**Results for crystals that contain manganese: maximum atomic spin moment and formation energy**

The table gives maximum atomic spin moment and formation energy of 10 crystals that contain manganese. These are calculated values, obtained with PBEsol in VASP 6.6.1. The mean atomic mass is not a calculated result. It follows from the formula.

\begin{tabular}{lrrrr}
\hline
crystal & structure & max. spin moment of an atom (μB) & formation energy (eV/atom) & mean atomic mass (u) \\
\hline
MnFeSn & P6\_3/mmc & 2.720 & 0.15 & 76 \\
MnFeTe2 & P-3m1 & 3.415 & -0.04 & 91 \\
BaMnAsF & P4/nmm & 3.438 & -1.88 & 72 \\
Mn2FeCoNi10Pd2 & I4/mmm & 3.456 & -0.05 & 64 \\
MnCrN2F2 & Cmm2 & 3.469 & -0.97 & 29 \\
Mn2Ag2SbAs & P4mm & 3.623 & 0.16 & 87 \\
YMnO3 & P6\_3/mmc & 3.628 & -2.72 & 38 \\
K6MnO4 & P6\_3mc & 4.017 & -1.21 & 32 \\
TiMnNiO4 & Imma & 4.184 & -1.91 & 32 \\
Mn2P2O7 & C2/m & 4.510 & -2.04 & 26 \\
\hline
\end{tabular}

Mn2Ag2SbAs has the highest formation energy in the table, at 0.16 eV/atom. YMnO3 has the lowest, at -2.72 eV/atom. The trend is positive. Crystals whose formation energy is higher usually show a higher mean atomic mass. Compare MnCrN2F2 and YMnO3. Formation energy: -0.97 eV/atom and -2.72 eV/atom. Mean atomic mass: 29 u and 38 u. So MnCrN2F2 has the higher formation energy but the lower mean atomic mass. BaMnAsF (-1.88 eV/atom) and TiMnNiO4 (-1.91 eV/atom) are close in formation energy. Their mean atomic mass values, 72 u and 32 u, are well apart. For crystals that contain oxygen (4 of them), the average formation energy is -1.97 eV/atom. For the others it is -0.44 eV/atom.